### The minimum direct gap and ionisation energy of films with (110) faces

The table below lists the minimum direct gap and ionisation energy of 16 films with (110) faces. All values were calculated with PBEsol in VASP.

| crystal | crystal structure | film | minimum direct gap (eV) | ionisation energy (eV) |
|---|---|---|---|---|
| VGaS4(110) | Cmcm | 11.3 Å | 0.73 | 4.534 |
| MgO(110) | rock salt | 8.9 Å | 2.07 | 4.689 |
| CsI(110) | CsCl type | 9.6 Å | 3.36 | 4.919 |
| SiC(110) | zinc blende | 9.3 Å, H-capped | 1.90 | 5.088 |
| Rb3I2Br(110) | P4/mmm | 12.1 Å | 3.35 | 5.094 |
| BeTe(110) | zinc blende | 11.9 Å | 2.10 | 5.255 |
| Li2S(110) | antifluorite | 12.0 Å | 3.47 | 5.393 |
| ZnCdTeS(110) | – | 9 Å, S at the surface | 1.06 | 5.517 |
| ZnSe(110) | zinc blende | 12.2 Å | 1.70 | 5.668 |
| AlP(110) | – | 12 Å, P at the surface | 1.61 | 5.731 |
| GeSe2(110) | I-42d | 10.2 Å | 1.40 | 6.059 |
| TiSiO4(110) | Imm2 | 9.7 Å | 0.86 | 6.227 |
| NaF(110) | rock salt | 13.1 Å | 4.98 | 6.232 |
| SnS2(110) | I-42d | 10.2 Å | 1.53 | 6.479 |
| NaCl(110) | rock salt | 4.0 Å | 4.53 | 6.494 |
| BN(110) | – | 8 Å, B at the surface | 2.97 | 6.605 |

Of all the crystals in the table, BN(110) has the highest ionisation energy, 6.605 eV, and VGaS4(110) has the lowest, 4.534 eV. In this table, the ionisation energy and the minimum direct gap are not related in any clear way.